**Computed density and mean nearest-neighbour distance of crystals that contain cerium**

The following 11 crystals that contain cerium were calculated with LDA in GPAW 26.7.0, and the table reports their density and mean nearest-neighbour distance. The mean atomic mass given in the table is derived from the composition alone.

```
crystal    structure  density (g/cm³)  mean atomic mass (u)  mean nearest-neighbour distance (Å)
CeYAl4         F-43m             4.75                    56                                2.901
CeB3C3           R3m             5.37                    30                                1.658
CeFe4P12        Im-3             5.41                    43                                2.238
CeRu4P12        Im-3             6.00                    54                                2.355
CeBC            I4mm             6.02                    54                                1.755
CeYCo4Si4       C2/m             6.77                    58                                2.385
CeTe       rock salt             7.52                   134                                3.091
CeRu2Si2      I4/mmm             8.11                    80                                2.518
CeFeRuP2       I-4m2             8.18                    72                                2.421
CeOs4P12        Im-3             8.23                    75                                2.357
CeIr3B         Pm-3m            16.43                   146                                2.268
```

The highest density in the table belongs to CeIr3B (16.43 g/cm³), and the lowest to CeYAl4 (4.75 g/cm³). A higher density usually goes with a higher mean atomic mass in this table. A case that does not fit is the comparison of CeFe4P12 (density 5.41 g/cm³, mean atomic mass 43 u) with CeYAl4 (density 4.75 g/cm³, mean atomic mass 56 u), where the higher density is accompanied by a lower mean atomic mass. The lower density of CeYAl4 compared with CeFe4P12, despite its heavier atoms, follows from the volume per atom: 19.64 Å³ for CeYAl4 against 13.27 Å³ for CeFe4P12. As density equals mean atomic mass over volume per atom, this fully explains the result.